Calculated band gap and mean nearest-neighbour distance for sheets that contain tin

We take 6 sheets that contain tin and compare their band gap and mean nearest-neighbour distance, calculated with PBE+SOC using SIESTA.

| crystal | band gap (eV) | mean nearest-neighbour distance (Å) |
|---|---|---|
| GeSn3Se4 | 1.0 | 2.81 |
| MoSnSe4 | 0.0 | 2.61 |
| CdSnO2 | 1.9 | 2.24 |
| GeSn3O4 | 2.6 | 2.19 |
| MgSnO2 | 2.8 | 2.09 |
| CuSnO2 | 0.0 | 2.05 |

Knowing the band gap here tells you little about the mean nearest-neighbour distance.